Point defects in crystals that contain nitrogen compared by gap between filled and empty levels and maximum atomic spin moment

The table below lists the gap between filled and empty levels and maximum atomic spin moment of 9 point defects in crystals that contain nitrogen. All values were calculated with r2SCAN+rVV10 in the unnamed plane-wave code.

| crystal | crystal structure | defect | gap between filled and empty levels (eV) | max. spin moment of an atom (μB) |
|---|---|---|---|---|
| AlN | zinc blende | Sb-doped, cell of 54 atoms | 0.05 | 0.000 |
| Hf3N4 | I-43d | Ir-doped, cell of 28 atoms | 0.07 | 0.408 |
| ZnGeN2 | P3m1 | Sb-doped, cell of 36 atoms | 0.00 | 0.142 |
| Si2N2O | Cmc2_1 | Mn-doped, cell of 40 atoms | 0.96 | 2.458 |
| CdSiN2 | Pna2_1 | C-doped, cell of 32 atoms | 0.54 | 0.366 |
| Ge3N4 | P6_3/m | 8.33% Ni | 0.12 | 1.854 |
| H4NF | P6_3mc | 12.5% O | 1.96 | 0.697 |
| MnCN2 | R-3m | As-doped, cell of 32 atoms | 1.36 | 4.375 |
| InAlN2 | Cm | 16.7% Cd | 0.00 | 0.205 |

The gap between filled and empty levels and the maximum atomic spin moment tend to go together in this table: a larger gap between filled and empty levels usually comes with a larger maximum atomic spin moment. The trend does not hold for H4NF with 12.5% O and Mn-doped Si2N2O. The gap between filled and empty levels is 1.96 eV for H4NF with 12.5% O and 0.96 eV for Mn-doped Si2N2O, while the maximum atomic spin moment is 0.697 μB and 2.458 μB respectively, so the maximum atomic spin moment of H4NF with 12.5% O is smaller.